We calculate the densities of states near the Fermi level of 14 crystals that contain germanium with vdW-DF-cx in VASP and collect the values in the table below. The calculations start from structures already relaxed with PBE. The mean atomic mass does not come from the calculations. It follows from the formula.

```
crystal           mean atomic mass (u)  DOS within 0.2 eV of the Fermi level (states/eV per atom)
Pd2SiGe (P2_1)                      78                                                       0.31
YGeSn (Cmcm)                        93                                                       0.47
Ni2SiGe (Pmn2_1)                    55                                                       0.28
RhGe (Pnma)                         88                                                       0.48
Pd2Pt2Si3Ge (Pm)                    95                                                       0.28
Ge5C3 (P3m1)                        50                                                       0.19
YMgGe (Cmcm)                        62                                                       0.56
TaGe2 (P6_222)                     109                                                       0.37
Ni2Pd2Si3Ge (Pm)                    61                                                       0.34
Zr3TaSi2Ge2 (Pm)                    82                                                       0.43
YAlGe (Cmcm)                        63                                                       0.27
Zr3NbSi2Ge2 (Pm)                    71                                                       0.43
Pd2Ir2Si3Ge (Pm)                    94                                                       0.24
Si3Ge2PbC2 (Pm)                     58                                                       0.30
```

The table reveals no clear link between the density of states near the Fermi level and the mean atomic mass.